# Calculated density of states near the Fermi level, formation energy and volume per atom of crystals that contain gold

I've put the density of states near the Fermi level, formation energy and volume per atom of 6 crystals that contain gold into the table below. The figures come from PBEsol calculations run in GPAW 26.7.0.

| crystal | structure | DOS within 0.2 eV of the Fermi level (states/eV per atom) | formation energy (eV/atom) | volume per atom (Å³) |
|---|---|---|---|---|
| Au5Br2Cl3 | Immm | 0.2 | 0.142 | 21.469 |
| AgAu4Sb | P-6m2 | 0.3 | 0.033 | 18.504 |
| BeAuSb | P6_3mc | 0.1 | 0.026 | 19.646 |
| Cu3Au3Sn2 | P-6m2 | 0.3 | −0.024 | 16.629 |
| NbAu | P4/nmm | 0.6 | −0.091 | 17.396 |
| AuPdSnBi | P3m1 | 0.4 | −0.286 | 22.358 |

NbAu has the highest density of states near the Fermi level in the table, at 0.6 states/eV per atom, and BeAuSb the lowest, at 0.1 states/eV per atom. On the whole, crystals with a higher density of states near the Fermi level have a lower formation energy, though not without exceptions. The trend breaks down for Au5Br2Cl3 and BeAuSb. Although Au5Br2Cl3 has the higher density of states near the Fermi level of the two (0.2 states/eV per atom and 0.1 states/eV per atom), its formation energy is higher than that of BeAuSb (0.142 eV/atom and 0.026 eV/atom).